Table of elastic constant C33, longitudinal speed of sound, Poisson's ratio and density for crystals of space group P3m1

Below are PET-OMat-S values of elastic constant C33, longitudinal speed of sound, Poisson's ratio and density for 10 crystals of space group P3m1, all calculated with UPET.

```json
[
  {"crystal": "Al5GaAs3N3", "C33 (GPa)": 224.1, "longitudinal speed of sound (km/s)": 6.18, "Poisson's ratio": 0.290, "density (g/cm³)": 4.0},
  {"crystal": "AlCoAg", "C33 (GPa)": 198.0, "longitudinal speed of sound (km/s)": 4.71, "Poisson's ratio": 0.337, "density (g/cm³)": 7.4},
  {"crystal": "HfWC", "C33 (GPa)": 393.6, "longitudinal speed of sound (km/s)": 4.94, "Poisson's ratio": 0.296, "density (g/cm³)": 14.7},
  {"crystal": "Cu3AgPt2", "C33 (GPa)": 255.6, "longitudinal speed of sound (km/s)": 4.26, "Poisson's ratio": 0.336, "density (g/cm³)": 13.4},
  {"crystal": "HfNbAlN3", "C33 (GPa)": 432.6, "longitudinal speed of sound (km/s)": 6.87, "Poisson's ratio": 0.277, "density (g/cm³)": 9.0},
  {"crystal": "Co5Ni4Ag", "C33 (GPa)": 316.0, "longitudinal speed of sound (km/s)": 5.51, "Poisson's ratio": 0.319, "density (g/cm³)": 9.1},
  {"crystal": "Mg4Hg2SeS5", "C33 (GPa)": 76.1, "longitudinal speed of sound (km/s)": 4.23, "Poisson's ratio": 0.351, "density (g/cm³)": 4.1},
  {"crystal": "CrW3CN3", "C33 (GPa)": 714.3, "longitudinal speed of sound (km/s)": 6.44, "Poisson's ratio": 0.284, "density (g/cm³)": 13.8},
  {"crystal": "AlCoIr2", "C33 (GPa)": 458.0, "longitudinal speed of sound (km/s)": 5.23, "Poisson's ratio": 0.259, "density (g/cm³)": 14.4},
  {"crystal": "NiPd2IrSi2", "C33 (GPa)": 126.5, "longitudinal speed of sound (km/s)": 4.56, "Poisson's ratio": 0.366, "density (g/cm³)": 10.0}
]
```

A higher Poisson's ratio mostly goes with a lower elastic constant C33, though not in every case. Co5Ni4Ag runs against this trend: its Poisson's ratio is higher than that of Al5GaAs3N3 (0.319 against 0.290), yet its elastic constant C33 is higher (316.0 GPa against 224.1 GPa). The 3 crystals that contain nitrogen have a mean elastic constant C33 of 457.0 GPa, the others one of 260.5 GPa. Values of elastic constant C33 range from 76.1 GPa for Mg4Hg2SeS5 to 714.3 GPa for CrW3CN3.